Computed ionisation energy and electron affinity of films that contain copper

For 11 films that contain copper I ran PBEsol calculations in VASP. The table gives the resulting ionisation energy and electron affinity. Structural relaxation was done separately, with PBE.

```
crystal            crystal structure    film  ionisation energy (eV)  electron affinity (eV)
AlCuS2(110)                    I-42d   5.7 Å                     5.7                   4.630
TiCu4S4(001)                   I-42m  21.4 Å                     5.6                   4.659
CuP2(001)                     P2_1/c  13.9 Å                     5.3                   5.180
CuAgCl2(11-20)                  P3m1   3.9 Å                     5.2                   3.812
CuCl(10-10)                 wurtzite  16.6 Å                     5.2                   4.348
GaCuSe2(110)                   I-42d   8.0 Å                     5.2                   4.228
Cu2O(111)                      Pn-3m   7.5 Å                     4.9                   4.409
AlCuO2(11-20)               P6_3/mmc   7.2 Å                     4.8                   3.353
InCuO2(11-20)                    R3m   5.2 Å                     4.6                   4.587
CaCuP(11-20)                P6_3/mmc   8.1 Å                     3.7                   3.004
Li4CuAgSb2(11-20)                R3m  11.5 Å                     3.6                   3.507
```

The electron affinity and the ionisation energy tend to rise together in this table. InCuO2(11-20) and CuAgCl2(11-20) go against this. InCuO2(11-20) has the larger electron affinity (4.587 eV against 3.812 eV), yet its ionisation energy is lower: 4.6 eV against 5.2 eV. Of all entries, AlCuS2(110) has the highest ionisation energy (5.7 eV) and Li4CuAgSb2(11-20) the lowest (3.6 eV).